# Worked example: outward shift of the neighbours, defect formation energy and maximum gap near the Fermi level of gallium vacancies in crystals that contain selenium

The table below lists the outward shift of the neighbours, defect formation energy and maximum gap near the Fermi level of 13 gallium vacancies in crystals that contain selenium, all calculated with PBE+D3(BJ) in GPAW.

| crystal | crystal structure | defect | mean outward shift of neighbours (Å) | defect formation energy (eV) | max. gap near the Fermi level (eV) |
|---|---|---|---|---|---|
| Ga2TeSe | P3m1 | Ga vacancy (site 5 of 8), cell of 47 atoms | -0.666 | 2.14 | 0.5 |
| Ga8Se7S | P3m1 | Ga vacancy (site 5 of 8), cell of 47 atoms | -0.633 | 2.58 | 0.3 |
| Ga4SeS3 | P3m1 | Ga vacancy (site 1 of 4), cell of 31 atoms | -0.632 | 2.67 | 0.8 |
| GaSe | P6_3mc | Ga vacancy (site 3 of 4), cell of 47 atoms | -0.626 | 2.58 | 0.3 |
| Ga3InSe4 | P3m1 | Ga vacancy (site 2 of 3), cell of 31 atoms | -0.577 | 2.34 | 0.5 |
| Ga2In2Se3S | P3m1 | Ga vacancy (site 2 of 2), cell of 31 atoms | -0.575 | 2.36 | 0.4 |
| GaInSe2 | R3m | Ga vacancy, cell of 27 atoms | -0.562 | 2.05 | 0.7 |
| GaIn3Se4 | P3m1 | Ga vacancy, cell of 31 atoms | -0.537 | 2.27 | 0.2 |
| GaInTeSe | P3m1 | Ga vacancy (next to 1 Ga and 3 Se), cell of 31 atoms | -0.468 | 2.08 | 0.3 |
| Ga4TeSe3 | P3m1 | Ga vacancy (site 3 of 4), cell of 31 atoms | -0.426 | 2.47 | 0.4 |
| Ga4TeSe2S | P3m1 | Ga vacancy (site 4 of 4), cell of 31 atoms | -0.219 | 2.51 | 0.8 |
| GaInSeS | P-6m2 | Ga vacancy, cell of 31 atoms | 0.038 | 3.01 | 0.5 |
| Ga2In2SeS3 | P3m1 | Ga vacancy (site 1 of 2), +1.5% biaxial strain in the (0001) plane, cell of 31 atoms | 0.147 | 2.97 | 0.3 |

- If you compare the outward shift of the neighbours with the defect formation energy, you will not find any clear pattern here.
- Splitting the table in two is useful here: the 6 crystals that contain sulfur average -0.312 Å in outward shift of the neighbours, and the others average -0.552 Å.
- Of the crystals in the table, the Ga vacancy in Ga2In2SeS3 has the largest outward shift of the neighbours, at 0.147 Å, and the Ga vacancy in Ga2TeSe has the smallest, at -0.666 Å.

The defect energies are for neutral defects, with atoms exchanged with the pure elements.